The table lists the elastic constant C12 and elastic constant C11 of 6 crystals of space group R-3m, calculated with PBE in GPAW 26.7.0. Mean atomic masses need no calculation of the kind above. They are read off the chemical formula.

| crystal | mean atomic mass (u) | C12 (GPa) | C11 (GPa) |
|---|---|---|---|
| Ge2TeSe | 88.0 | 20.1 | 108 |
| Cd | 112.4 | 40.0 | 63 |
| Pb2TeSe | 155.2 | 21.1 | 75 |
| Hg | 200.6 | 13.0 | 17 |
| AlAgO2 | 41.7 | 80.2 | 279 |
| Sn2TeSe | 111.0 | 21.4 | 81 |

There is a tendency for the elastic constant C11 to be lower when the mean atomic mass is higher. Pb2TeSe and Cd run counter to this tendency. The mean atomic mass of Pb2TeSe (155.2 u) exceeds that of Cd (112.4 u), whereas the elastic constant C11 of Pb2TeSe (75 GPa) is higher than that of Cd (63 GPa). The elastic constant C11 ranges from 17 GPa for Hg to 279 GPa for AlAgO2.